Crystals of space group Imma: maximum atomic spin moments

Here are the calculated maximum atomic spin moments of 10 crystals of space group Imma. Method: r2SCAN, run in VASP 6.6.1. The structures were relaxed beforehand with PBE+U. The mean atomic mass was not computed. It is taken from each formula.

| crystal | mean atomic mass (u) | max. spin moment of an atom (μB) |
|---|---|---|
| AlCoHgO4 | 50 | 0.0 |
| KZnNi2F7 | 32 | 1.8 |
| RbCdCoF5 | 44 | 2.8 |
| VZnCrO4 | 33 | 2.9 |
| Na2AlFeF7 | 24 | 3.7 |
| K2MnNiF7 | 30 | 3.7 |
| FeCo2O4 | 34 | 4.1 |
| NaLiFe2F7 | 25 | 4.2 |
| CsZnFeF6 | 41 | 4.3 |
| CsMnCrF6 | 39 | 4.6 |

Sorted by maximum atomic spin moment, the crystals show no clear pattern in mean atomic mass. Crystals that contain iron (4 of them) average 4.1 μB in maximum atomic spin moment, the rest 2.6 μB.

Calculations like these cannot tell whether each crystal can be made. Some of them exist only on paper.